# The band gap, net spin moment per atom and mean nearest-neighbour distance of crystals of space group C2/m that contain oxygen from calculation

Listed in the table are the band gap, net spin moment per atom and mean nearest-neighbour distance of 8 crystals of space group C2/m that contain oxygen, computed with vdW-DF-cx using the SIESTA code. Whether all of these crystals can be made is not something these calculations can answer. Some of them exist only on paper.

| crystal | band gap (eV) | net moment per atom (μB) | mean nearest-neighbour distance (Å) |
|---|---|---|---|
| FeCuO2 | 0.00 | 0.000 | 1.875 |
| ScFeBi2O6 | 0.00 | 0.247 | 2.020 |
| Sr3CdFe2O6 | 0.00 | 0.509 | 2.107 |
| Ba3CdFe2O6 | 0.00 | 0.551 | 2.159 |
| AlFeBi2O6 | 0.00 | 0.234 | 2.003 |
| FeRuBi2O6 | 0.00 | 0.441 | 2.040 |
| Ba2SrCdFe2O6 | 0.00 | 0.546 | 2.139 |
| NiCuO2 | 0.00 | 0.000 | 1.864 |

Of all the crystals in the table, Ba3CdFe2O6 has the largest mean nearest-neighbour distance, at 2.159 Å, and NiCuO2 the smallest mean nearest-neighbour distance, at 1.864 Å. If you sort the table by net spin moment per atom, you will find that a larger net spin moment per atom generally means a larger mean nearest-neighbour distance.